The values in the table come from PBEsol calculations in VASP and give the formation energy, bulk modulus and volume per atom of 13 crystals of space group P-3m1 that contain arsenic. Unlike the other values, the mean atomic mass follows from the formula and requires no calculation.

```
crystal     formation energy (eV/atom)  mean atomic mass (u)  bulk modulus (GPa)  volume per atom (Å³)
BaCd2As2                       -0.6406                102.40                51.5                 26.94
SrCd2As2                       -0.6192                 92.46                53.0                 25.07
CaCd2As2                       -0.5831                 82.95                56.1                 23.52
AlIn2As3                       -0.1080                 80.23                76.0                 21.13
SrZn2As2                       -0.6530                 73.64                61.0                 21.88
Al2SbAs                        -0.1060                 62.66                76.4                 20.53
Cs3As2Cl9                      -1.3911                 61.97                13.7                 29.62
CaMg2SbAs                      -0.8106                 57.07                47.0                 25.37
BaCaLi2As2                     -1.0390                 56.86                43.5                 22.91
CaMg2As2                       -0.9426                 47.71                53.4                 22.95
Mg3As2                         -0.6063                 44.55                56.8                 21.01
CaBe2As2                       -0.6305                 41.59                75.0                 17.31
Mg3AsP                         -0.6241                 35.76                60.5                 20.09
```

The volume per atom and the bulk modulus largely run against each other: a larger volume per atom usually comes with a lower bulk modulus. Compared with BaCaLi2As2, SrCd2As2 has a larger volume per atom, 25.07 Å³ against 22.91 Å³, but a bulk modulus that is higher, 53.0 GPa against 43.5 GPa.

The volume per atom ranges from 17.31 Å³ for CaBe2As2 to 29.62 Å³ for Cs3As2Cl9. For the crystals that contain cadmium, 3 in number, the mean volume per atom is 25.18 Å³, while the remaining crystals average 22.28 Å³. The series CaCd2As2 23.52 Å³, SrCd2As2 25.07 Å³, BaCd2As2 26.94 Å³ differs only in one element, taken from successive rows of one group, and the volume per atom rises throughout.